Below, the table shows the volume per atom and band gap of 9 crystals of space group C2/m, as we calculate them with PBE+D3(BJ) in the unnamed code.

| crystal | volume per atom (Å³) | band gap (eV) |
|---|---|---|
| SiO2 | 9.6 | 6.2 |
| Al2O3 | 9.5 | 4.6 |
| CdH4C4N2Cl2 | 12.9 | 2.5 |
| HgC2S2N2 | 19.9 | 2.2 |
| WS2 | 17.4 | 0.9 |
| MoS2 | 18.3 | 0.0 |
| I | 39.9 | 0.0 |
| Hg | 25.4 | 0.0 |
| Cs | 120.9 | 0.0 |

As a rule, the table shows a smaller band gap for crystals whose volume per atom is larger. Compared with Al2O3, SiO2 goes against the trend. It has a larger volume per atom, 9.6 Å³ instead of 9.5 Å³, and still its band gap of 6.2 eV is larger than the 4.6 eV of Al2O3.